We computed the minimum direct gap, mean nearest-neighbour distance, minimum optical phonon frequency and maximum zone-centre phonon frequency without LO shift of 10 crystals of space group I4/mmm with PBE in the unnamed code. The values are listed below.

```
crystal     minimum direct gap (eV)  mean nearest-neighbour distance (Å)  min. optical phonon at Γ (cm⁻¹)  max. phonon at Γ, no LO shift (cm⁻¹)
Cs2RbI3                       3.808                                3.819                             18.2                                 63.65
Cs2RbBr3                      4.208                                3.581                             22.9                                 81.08
Cs2RbCl3                      4.796                                3.419                             27.8                                125.24
Cs2RbF3                       5.395                                2.917                             37.6                                187.09
Al2Os                         1.208                                2.624                            242.8                                454.57
NaLiO                         0.412                                2.030                           -121.1                                560.95
LiCuO                         1.749                                1.895                             93.3                                592.47
Zr2N2O                        1.921                                2.048                            168.6                                728.94
Li2Ta2PbO7                    2.873                                2.055                            -58.8                                757.88
Li2MgNb2O7                    2.120                                2.029                           -227.7                                804.59
```

Among the crystals in the table, Cs2RbF3 has the largest minimum direct gap (5.395 eV) and NaLiO has the smallest minimum direct gap (0.412 eV). Looking down the table, one sees that the mean nearest-neighbour distance mostly follows the minimum direct gap: crystals with a larger minimum direct gap usually have a larger mean nearest-neighbour distance. The trend does not hold for Cs2RbF3 and Cs2RbI3. Although Cs2RbF3 has the larger minimum direct gap of the two (5.395 eV against 3.808 eV), its mean nearest-neighbour distance is smaller than that of Cs2RbI3 (2.917 Å against 3.819 Å). Averaged over the 4 crystals that contain rubidium, the minimum direct gap is 4.552 eV. For the others, the mean is 1.714 eV. In the table above, negative phonon frequencies are used to denote imaginary frequencies. An imaginary frequency means that the structure is not stable in this form.